Calculated defect formation energy, maximum shift of a host atom and density of states near the Fermi level of point defects in crystals that contain ruthenium

The table lists defect formation energy, maximum shift of a host atom and density of states near the Fermi level for 6 point defects in crystals that contain ruthenium, calculated with LDA in Quantum ESPRESSO.

```
crystal     crystal structure                                     defect  defect formation energy (eV)  max. shift of a host atom (Å)  DOS within 0.4 eV of the Fermi level (states/eV per atom)
TiIrRu2O8                Cmm2  O vacancy (site 3 of 4), cell of 23 atoms                          4.28                          0.198                                                      0.577
Ru                        fcc               Ru vacancy, cell of 26 atoms                          2.83                          0.025                                                      1.024
IrRu                  WC type               Ru vacancy, cell of 35 atoms                          2.00                          0.043                                                      0.917
Al2Cu3Ru3                R-3m        Ru-on-Al antisite, cell of 32 atoms                          1.56                          0.195                                                      0.737
LaRu2             cubic Laves               Ru vacancy, cell of 23 atoms                          1.06                          0.107                                                      1.316
Al4Ni2AgRu             P4/mmm               Ag vacancy, cell of 31 atoms                         -0.11                          0.135                                                      0.446
```

- Of all entries, the Ru vacancy in LaRu2 shows the highest density of states near the Fermi level (1.316 states/eV per atom) and the Ag vacancy in Al4Ni2AgRu the lowest (0.446 states/eV per atom).
- Maximum shift of a host atom and density of states near the Fermi level tend to move in opposite directions here. Crystals with a larger maximum shift of a host atom mostly show a lower density of states near the Fermi level.
- The tendency does not hold for the O vacancy in TiIrRu2O8 compared with the Ag vacancy in Al4Ni2AgRu. With maximum shift of a host atom values of 0.198 Å and 0.135 Å, their densities of states near the Fermi level are 0.577 states/eV per atom and 0.446 states/eV per atom, so the density of states near the Fermi level of the O vacancy in TiIrRu2O8 is higher.

All defects considered are neutral. Their energies are given for atoms exchanged with the pure elements.